We calculated the band gaps of 12 crystals with the zinc-blende structure. The method was WC. The program was PySCF. The results are collected in the table below. The crystal structures were relaxed before these calculations. This was done with another method, PBEsol. The mean atomic mass is not a calculated result. It follows directly from the chemical formula.

```
crystal  mean atomic mass (u)  band gap (eV)
InN                        64            0.0
InSb                      118            0.0
MoP                        63            0.0
TiC                        30            0.3
SiGe                       50            0.4
CdTe                      120            0.7
BP                         21            1.2
SnC                        65            1.3
GaP                        50            1.5
AlP                        29            1.5
GdN                        86            1.7
KBr                        60            4.4
```

Next, compare the band gap with the mean atomic mass. In this table, the two show no clear relation.